Outward shift of the neighbours and defect formation energy in point defects in crystals that contain gallium

This table covers 15 point defects in crystals that contain gallium. It shows outward shift of the neighbours and defect formation energy. Each value is a PBEsol result from GPAW.

```
crystal	crystal structure	defect	mean outward shift of neighbours (Å)	defect formation energy (eV)
Ga2Au	antifluorite	Ga-on-Au antisite, cell of 24 atoms	0.030	0.0
LuGa3	Cu3Au type	Ga-on-Lu antisite, cell of 32 atoms	-0.048	0.7
LiGaAg2	Heusler	Ag-on-Li antisite, cell of 32 atoms	0.053	0.9
GaTe	–	Ga vacancy, sheet, cell of 35 atoms	-0.653	1.5
Ga3Bi2As	Imm2	Ga vacancy (next to 2 As and 2 Bi), cell of 29 atoms	-0.312	1.6
GaAs	R-3m	Ga-on-As antisite, cell of 28 atoms	-0.011	1.6
GaInPt	half-Heusler	Pt vacancy, cell of 23 atoms	-0.093	1.7
LiGa2CuS4	I-42m	Cu-on-Ga antisite, cell of 32 atoms	-0.054	2.1
LiGaS2	Pna2_1	S vacancy (site 1 of 2), cell of 31 atoms	-0.138	2.7
GaInSeS	–	Se vacancy, sheet, cell of 35 atoms	-0.282	2.8
LiGaTe2	R3m	Te vacancy (next to 3 Ga and 1 Li), cell of 27 atoms	-0.065	2.9
AlGa7As8	Pm	As vacancy (site 5 of 6), cell of 31 atoms	-0.228	3.1
GaSe	–	Ga-on-Se antisite, sheet, cell of 32 atoms	0.035	4.1
GaS	–	Ga-on-S antisite, sheet, cell of 36 atoms	0.282	5.0
SrGa2Te4	Cccm	Sr vacancy, cell of 27 atoms	-0.044	5.3
```

The Ga-on-S antisite in GaS has the largest outward shift of the neighbours in the table, at 0.282 Å. The Ga vacancy in GaTe has the smallest outward shift of the neighbours, at −0.653 Å. In this table, defect formation energy and outward shift of the neighbours show no clear relation. Of the crystals listed, 3 contain tellurium. On average their outward shift of the neighbours is −0.254 Å, against −0.064 Å for the rest.